**Volume per atom and minimum direct gap for crystals that contain oxygen**

The table below lists 10 crystals that contain oxygen with their volume per atom and minimum direct gap. All values were calculated with LDA in Quantum ESPRESSO.

| crystal | structure | volume per atom (Å³) | minimum direct gap (eV) |
|---|---|---|---|
| NaSbO3 | R3c | 11.223 | 1.55 |
| Zn3CdO4 | P-4m2 | 12.301 | 0.22 |
| LiAsO3 | R-3 | 9.330 | 3.90 |
| BaSrTi2O6 | P4/mmm | 11.882 | 1.90 |
| NaTlO2 | R-3m | 12.935 | 0.80 |
| YNbO4 | C2/c | 11.735 | 3.69 |
| Li2MoSnO6 | R-3 | 10.132 | 2.79 |
| MgHgO2 | R-3m | 12.760 | 2.27 |
| ScAl2GaO6 | R3 | 9.324 | 4.69 |
| HfTiO4 | Pc | 10.456 | 3.02 |

If you compare pairs of crystals, the one with the larger minimum direct gap mostly has the smaller volume per atom. The tendency does not hold for YNbO4 and Li2MoSnO6. The minimum direct gap of YNbO4 is 3.69 eV and that of Li2MoSnO6 is 2.79 eV, but the volume per atom of YNbO4 (11.735 Å³) is larger than that of Li2MoSnO6 (10.132 Å³).

Likewise, MgHgO2 and NaSbO3 do not follow the pattern. Although the minimum direct gap of MgHgO2 (2.27 eV) is larger than that of NaSbO3 (1.55 eV), the volume per atom of MgHgO2 (12.760 Å³) is larger than that of NaSbO3 (11.223 Å³). The largest volume per atom in the table belongs to NaTlO2 (12.935 Å³). The smallest volume per atom belongs to ScAl2GaO6 (9.324 Å³).

Compared with measurements, LDA gives slightly smaller volumes and therefore slightly higher densities.